**Table: shear modulus and effective electron mass of crystals that contain zirconium**

The following table covers 12 crystals that contain zirconium. It shows their calculated shear modulus and effective electron mass, obtained with PBEsol in GPAW.

```json
[
  {"crystal": "ZrSnS4 (I-4)", "shear modulus (GPa)": 6, "electron mass (mₑ)": 0.7},
  {"crystal": "CsRbZrF6 (P3m1)", "shear modulus (GPa)": 11, "electron mass (mₑ)": 3.0},
  {"crystal": "Zr3SnC4 (P-43m)", "shear modulus (GPa)": 39, "electron mass (mₑ)": 0.3},
  {"crystal": "ZrTiSi2N4O2 (P1)", "shear modulus (GPa)": 49, "electron mass (mₑ)": 2.5},
  {"crystal": "ZrGe2SnO8 (C222)", "shear modulus (GPa)": 59, "electron mass (mₑ)": 0.4},
  {"crystal": "ZrSn3C4 (P-43m)", "shear modulus (GPa)": 62, "electron mass (mₑ)": 0.4},
  {"crystal": "ZrCdN2 (R-3m)", "shear modulus (GPa)": 65, "electron mass (mₑ)": 0.9},
  {"crystal": "Zr3HfPt4Ge4 (P-43m)", "shear modulus (GPa)": 65, "electron mass (mₑ)": 1.1},
  {"crystal": "KLaZr2O6 (P4/mmm)", "shear modulus (GPa)": 87, "electron mass (mₑ)": 0.6},
  {"crystal": "BaZr2PbO6 (P4/mmm)", "shear modulus (GPa)": 87, "electron mass (mₑ)": 0.9},
  {"crystal": "Lu2Zr2O7 (Fd-3m)", "shear modulus (GPa)": 93, "electron mass (mₑ)": 0.5},
  {"crystal": "ZrHfTiSiO8 (Imm2)", "shear modulus (GPa)": 102, "electron mass (mₑ)": 1.2}
]
```

The highest shear modulus in this set belongs to ZrHfTiSiO8, and the lowest shear modulus belongs to ZrSnS4. Their values are 102 GPa and 6 GPa. We find no clear trend connecting effective electron mass and shear modulus for these crystals.